# Calculated change in volume per atom and distance to the site's neighbours of point defects in crystals that contain osmium

For 10 point defects in crystals that contain osmium, we calculated the change in volume per atom and distance to the site's neighbours with MACE-MPA-0 as implemented in MACE 0.3.16.

```
crystal    crystal structure                      defect  change in volume (%)  mean distance to neighbours (Å)
YOs2                P6_3/mmc  Gd-doped, cell of 36 atoms                   0.0                            3.179
CsOs2O6                Fd-3m  Rb-doped, cell of 36 atoms                  -0.3                            3.172
ScOs2               P6_3/mmc  Ti-doped, cell of 36 atoms                  -0.5                            3.066
ZrOs               CsCl type                    6.25% Co                  -0.3                            2.829
OsSb2                   Pnnm  Ta-doped, cell of 24 atoms                   1.5                            2.760
Os                       hcp  Ru-doped, cell of 36 atoms                   0.0                            2.722
LaOs4P12                Im-3  Te-doped, cell of 34 atoms                   2.1                            2.529
OsS2                    Pa-3                      25% Ta                   4.0                            2.449
CeOs4P12                Im-3  Ge-doped, cell of 34 atoms                   1.0                            2.445
Ba2LiOsO6              Fm-3m                     4.17% S                   3.2                            2.326
```

A larger change in volume per atom generally goes with a smaller distance to the site's neighbours, although not in every case. The tendency does not hold for Gd-doped YOs2 and Ti-doped ScOs2. Although Gd-doped YOs2 has a larger change in volume per atom, 0.0 % compared with -0.5 %, its distance to the site's neighbours of 3.179 Å is larger than the 3.066 Å of Ti-doped ScOs2.

A further exception is found for Te-doped LaOs4P12 relative to Ge-doped CeOs4P12. Its change in volume per atom of 2.1 % is larger than the value of 1.0 % for Ge-doped CeOs4P12. Its distance to the site's neighbours, however, is larger, at 2.529 Å compared with 2.445 Å. The largest change in volume per atom in the table belongs to OsS2 with 25% Ta, at 4.0 %, and the smallest change in volume per atom to Ti-doped ScOs2, at -0.5 %.